### Table of maximum atomic spin moment and maximum gap near the Fermi level for point defects in crystals that contain silicon

This page collects maximum atomic spin moment and maximum gap near the Fermi level for 10 point defects in crystals that contain silicon. All values come from HSE06@PBE calculations in GPAW. A relaxation with PBEsol provides the crystal structures for these calculations.

```
crystal    crystal structure                                     defect  max. spin moment of an atom (μB)  max. gap near the Fermi level (eV)
Ba2SiO4                 Pnma                 La-doped, cell of 28 atoms                             0.231                                 5.5
Si2N2O                Cmc2_1                                    16.7% P                             0.293                                 3.2
SrSiN2                P2_1/c  N vacancy (3-fold site), cell of 31 atoms                             0.056                                 2.5
Si2GeO6                   C2                                    12.5% B                             0.151                                 5.3
BaSi6N8                 Imm2                                    6.25% C                             0.212                                 1.9
Si3GeO8                   C2           F interstitial, cell of 25 atoms                             0.212                                 5.5
SiGe3N4O2                 P1  N vacancy (site 1 of 4), cell of 29 atoms                             0.166                                 1.9
SiO2                  Pna2_1                                     25% Sb                             0.196                                 3.3
SiGeN2O                 P2_1                                    12.5% S                             0.193                                 2.0
Ge2SiN4                   Pm                  C-doped, cell of 28 atoms                             0.227                                 2.1
```

For maximum atomic spin moment, the values run between 0.056 μB for the N vacancy in SrSiN2 and 0.293 μB for Si2N2O with 16.7% P. In this table, maximum atomic spin moment and maximum gap near the Fermi level show no clear relation. The maximum atomic spin moment of La-doped Ba2SiO4 (0.231 μB) is close to that of C-doped Ge2SiN4 (0.227 μB), while their maximum gaps near the Fermi level differ clearly: 5.5 eV against 2.1 eV.